# Gap between filled and empty levels and maximum atomic spin moment for point defects in crystals that contain oxygen

Below are 12 point defects in crystals that contain oxygen with their gap between filled and empty levels and maximum atomic spin moment. Each value was computed in the unnamed code at the PBE0 level. Structures come from an earlier relaxation with r2SCAN.

| crystal | crystal structure | defect | gap between filled and empty levels (eV) | max. spin moment of an atom (μB) |
|---|---|---|---|---|
| B3BiO6 | C2 | Sn-doped, cell of 40 atoms | 2.7 | 0.09 |
| Lu3GaO6 | R-3 | Pb-doped, cell of 40 atoms | 1.8 | 0.18 |
| NaTi2BiO6 | R3 | Na-on-Ti antisite (6-fold site), cell of 30 atoms | 1.5 | 0.33 |
| LuYTa2O8 | C2 | 12.5% N | 2.9 | 0.61 |
| GaCuW2O8 | P2 | 3.12% N | 1.4 | 0.74 |
| ZrHf3O8 | I-42m | Hf vacancy (site 2 of 2), cell of 47 atoms | 2.9 | 0.79 |
| ZrO2 | Pca2_1 | Zr vacancy, cell of 23 atoms | 1.9 | 0.88 |
| HfVO4 | P2_1 | Li interstitial, cell of 25 atoms | 1.9 | 1.40 |
| BiVO4 | I4_1/a | close pair of Cl dopants, cell of 24 atoms | 3.0 | 1.41 |
| MgZn5O6 | Cm | 10% Fe | 1.2 | 3.28 |
| Li6BrClO2 | P4/mmm | Mn-doped, cell of 30 atoms | 2.5 | 3.32 |
| Li4Nb3Mn3Te2O16 | Cm | Mn-on-Li antisite (site 4 of 4), cell of 28 atoms | 1.7 | 4.16 |

No clear trend links the maximum atomic spin moment to the gap between filled and empty levels here. Of all entries, the Mn-on-Li antisite in Li4Nb3Mn3Te2O16 shows the largest maximum atomic spin moment, 4.16 μB. At the other end is Sn-doped B3BiO6, with 0.09 μB.